### Minimum direct gap and effective electron mass of crystals of space group Fddd

The table lists 6 crystals of space group Fddd with their minimum direct gap and effective electron mass. All values were calculated with PBEsol in GPAW 26.7.0.

| crystal | minimum direct gap (eV) | electron mass (mₑ) |
|---|---|---|
| Rb2Pd3Te4 | 0.543 | 0.5 |
| SiO2 | 5.554 | 0.5 |
| Na2SO4 | 5.129 | 0.5 |
| K2VAgTe4 | 0.626 | 1.2 |
| Cs2LiVS4 | 1.556 | 1.5 |
| K2LiVS4 | 1.472 | 1.6 |

3 crystals in the table contain vanadium. Their mean effective electron mass is 1.4 mₑ. The rest average 0.5 mₑ. These crystals show no clear relation between minimum direct gap and effective electron mass.